## Exercise: electron affinity, band gap and ionisation energy for films that contain oxygen

The table lists the electron affinity, band gap and ionisation energy of 8 films that contain oxygen. All values were calculated with vdW-DF2 in SIESTA. All structures were first relaxed. This was done with PBE.

| crystal | crystal structure | film | electron affinity (eV) | band gap (eV) | ionisation energy (eV) |
|---|---|---|---|---|---|
| TiGeO4(010) | Cmmm | 13.0 Å | 6.749 | 1.28 | 8.0 |
| TiVO4(010) | Cmmm | 6.6 Å | 5.494 | 0.17 | 5.7 |
| MgTi2O5(001) | Cmcm | 15.2 Å | 4.137 | 2.09 | 6.2 |
| BaSeO4(100) | Pnma | 13.7 Å | 2.430 | 3.33 | 5.8 |
| LiNbO3(10-11) | R-3 | 4.3 Å | 4.267 | 3.08 | 7.3 |
| GeSnO4(010) | Cmmm | 13.3 Å | 7.024 | 0.63 | 7.7 |
| KCaCO3F(11-20) | P-6m2 | 7.7 Å | 2.124 | 3.76 | 5.9 |
| SiGeO4(110) | C222_1 | 10.2 Å | 4.902 | 3.73 | 8.6 |

The electron affinity ranges from 2.124 eV for KCaCO3F(11-20) to 7.024 eV for GeSnO4(010). As a rule, the band gap is smaller in the crystals whose electron affinity is larger. The rule is not strict.

Compare SiGeO4(110) and MgTi2O5(001). The electron affinity is larger for SiGeO4(110), 4.902 eV against 4.137 eV. Still, the band gap of SiGeO4(110) is larger, 3.73 eV against 2.09 eV. On average, the electron affinity is 6.225 eV for the crystals that contain germanium, of which there are 3. It is 3.690 eV for the rest.